For 7 crystals of space group I-42m, the table gives the volume per atom, formation energy and band gap as calculated in VASP 6.6.1 at the PBE level. The calculated densities are probably slightly too low, because PBE usually gives slightly larger volumes than measured.

```
crystal    volume per atom (Å³)  formation energy (eV/atom)  band gap (eV)
TaGeSn2O8                  11.1                      -1.795          0.000
Ag3AsSe4                   26.9                      -0.074          0.000
Cr3P                       11.5                      -0.341          0.000
Zr3SnO8                    11.7                      -2.948          3.653
CoCu2SiS4                  17.8                      -0.398          0.000
HfTi3O8                    10.4                      -3.089          2.500
KLi2PS4                    21.9                      -0.982          2.463
```

Compared pair by pair, the crystal whose band gap is larger usually has the lower formation energy. Zr3SnO8 and HfTi3O8 go against this tendency. Zr3SnO8 has the larger band gap (3.653 eV against 2.500 eV), yet its formation energy is higher: -2.948 eV/atom against -3.089 eV/atom.